Maximum shift of a host atom, defect formation energy and outward shift of the neighbours for a set of point defects in crystals that contain silicon

The table lists maximum shift of a host atom, defect formation energy and outward shift of the neighbours for 17 point defects in crystals that contain silicon. All values were obtained from PET-OMAD-S calculations in UPET 0.3.1.

| crystal | crystal structure | defect | max. shift of a host atom (Å) | defect formation energy (eV) | mean outward shift of neighbours (Å) |
|---|---|---|---|---|---|
| LaAlSi | I4_1md | Al-on-La antisite, cell of 30 atoms | 1.50 | 2.50 | -0.247 |
| TaSi3C4 | Cm | C vacancy (site 3 of 4), cell of 23 atoms | 1.44 | -0.36 | 0.188 |
| SiGe | Iba2 | Si vacancy, cell of 31 atoms | 0.97 | 1.18 | -0.360 |
| Si7Ge | P-43m | Si vacancy (next to 4 Si), cell of 31 atoms | 0.52 | 3.10 | -0.391 |
| TiNiSi4 | R-3m | Ti-on-Si antisite (7-fold site), cell of 24 atoms | 0.36 | 1.51 | 0.077 |
| NbSiC2 | P3m1 | Nb vacancy (site 1 of 2), cell of 31 atoms | 0.27 | 3.81 | 0.136 |
| Si3GeSn2 | Cm | Sn-on-Si antisite (site 4 of 6), cell of 24 atoms | 0.19 | 0.04 | 0.157 |
| SiB3 | Imma | Si vacancy (site 2 of 2), cell of 31 atoms | 0.18 | 3.27 | 0.163 |
| CoSi2 | fluorite | Si-on-Co antisite, cell of 24 atoms | 0.13 | 0.64 | 0.132 |
| SrSi2 | P4_132 | Sr vacancy, cell of 23 atoms | 0.13 | 2.53 | 0.027 |
| NaAlSi | P4/nmm | Na vacancy, cell of 23 atoms | 0.12 | 1.00 | -0.049 |
| TiTaSi4 | F222 | Si vacancy (10-fold site), cell of 35 atoms | 0.10 | 2.25 | -0.016 |
| Ti4Si3Ge | Cmmm | Ge-on-Si antisite (next to 2 Ge, 2 Si and 8 Ti), cell of 32 atoms | 0.06 | 0.16 | 0.025 |
| SiGe2Sn | Pmm2 | Si-on-Ge antisite (next to 2 Ge and 2 Si), cell of 32 atoms | 0.05 | 0.06 | -0.047 |
| SiGe4Sn | P3m1 | Ge-on-Si antisite, cell of 24 atoms | 0.05 | -0.09 | 0.038 |
| TiTa2WSi4 | Pmm2 | Ta-on-Ti antisite, cell of 32 atoms | 0.02 | 0.48 | 0.013 |
| Cr3Si | Pm-3n | Cr-on-Si antisite, cell of 32 atoms | 0.02 | 2.47 | 0.002 |

Among all entries, the C vacancy in TaSi3C4 has the largest outward shift of the neighbours at 0.188 Å, while the Si vacancy in Si7Ge has the smallest at -0.391 Å. Across these crystals, defect formation energy does not follow outward shift of the neighbours in any evident way.

All defects are neutral, and their energies refer to atoms exchanged with the pure elements.